### Density and volume per atom of crystals of four elements

In the table, 15 crystals of four elements are given with their density and volume per atom, which were obtained from PBEsol calculations in Quantum ESPRESSO 7.5. The mean atomic mass is derived from the formula of each crystal rather than calculated.

| crystal | mean atomic mass (u) | density (g/cm³) | volume per atom (Å³) |
|---|---|---|---|
| ZrTiPd2Si4 (Pm) | 58.03 | 6.34 | 15.2 |
| In4SbAsP2 (P-42m) | 89.74 | 5.28 | 28.2 |
| Ga4SbAs2P (Amm2) | 72.68 | 5.14 | 23.5 |
| AlPt2Ir2As (P4mm) | 146.08 | 15.78 | 15.4 |
| GaIn3C6N12 (R3) | 29.74 | 3.69 | 13.4 |
| La2CuAuSe4 (Pma2) | 106.78 | 7.60 | 23.3 |
| AlIn2P2N (Pm) | 55.43 | 4.69 | 19.6 |
| CdHg4Te4Se (R3m) | 150.41 | 7.46 | 33.5 |
| TaWCN (P4/mmm) | 97.70 | 15.55 | 10.4 |
| Al2Ga3InN6 (Pm) | 38.50 | 5.47 | 11.7 |
| Ba2NbGaO6 (P4/mmm) | 53.33 | 6.76 | 13.1 |
| Cs2KCrF6 (Fm-3m) | 47.09 | 4.39 | 17.8 |
| Cd3HgTe2Se2 (Pm) | 118.87 | 6.29 | 31.4 |
| FeGe2Te2Se (P3m1) | 89.21 | 6.67 | 22.2 |
| Cd2SnPb2Se5 (R3m) | 115.28 | 7.56 | 25.3 |

The highest density in the table is found for AlPt2Ir2As (15.78 g/cm³), the lowest for GaIn3C6N12 (3.69 g/cm³). When the crystals are compared by density, those with the higher values are mostly found to have a higher mean atomic mass too.

This does not hold for every pair. Ba2NbGaO6 has a higher density than In4SbAsP2 (6.76 g/cm³ against 5.28 g/cm³), but a lower mean atomic mass (53.33 u against 89.74 u). The lower density of In4SbAsP2 compared with Ba2NbGaO6 comes from the room its atoms take up: 28.2 Å³ per atom, against 13.1 Å³. Its atoms are heavier, but density is the mean atomic mass over the volume per atom, and here the difference in volume dominates.